The table lists the heat capacity at 300 K, mean nearest-neighbour distance, elastic constant C13 and c-axis thermal expansion coefficient at 300 K of 10 crystals that contain tungsten, calculated with PBEsol in Quantum ESPRESSO.

\begin{tabular}{lrrrrr}
\hline
crystal & structure & isobaric heat capacity at 300 K (J/(K·mol of atoms)) & mean nearest-neighbour distance (Å) & C13 (GPa) & c-axis thermal expansion coefficient at 300 K (×10⁻⁶/K) \\
\hline
TaW2Mo & P4/mmm & 24.0 & 2.75 & 184.24 & 4.65 \\
NbW2 & I4/mmm & 23.8 & 2.74 & 180.00 & 5.04 \\
Al5W & P6\_322 & 22.4 & 2.74 & 63.41 & 9.16 \\
WMo & P4/nmm & 23.9 & 2.72 & 194.94 & 4.28 \\
WSiGe & I4mm & 22.8 & 2.63 & 102.09 & 9.27 \\
WSi2 & I4/mmm & 21.6 & 2.59 & 102.29 & 7.36 \\
CuW & P4/nmm & 24.5 & 2.57 & 157.80 & 15.26 \\
WP & WC type & 21.7 & 2.45 & 190.32 & 5.05 \\
WMoC2 & P-3m1 & 18.7 & 2.19 & 225.26 & 2.63 \\
WC & WC type & 17.5 & 2.19 & 191.25 & 3.06 \\
\hline
\end{tabular}

A higher elastic constant C13 mostly goes with a smaller c-axis thermal expansion coefficient at 300 K in these crystals. An exception is CuW: its elastic constant C13 is higher than that of Al5W (157.80 GPa against 63.41 GPa), yet its c-axis thermal expansion coefficient at 300 K is larger (15.26 ×10⁻⁶/K against 9.16 ×10⁻⁶/K). The elastic constant C13 ranges from 63.41 GPa for Al5W to 225.26 GPa for WMoC2. Crystals that contain molybdenum (3 in the table) average 201.48 GPa in elastic constant C13, against 141.02 GPa for the others.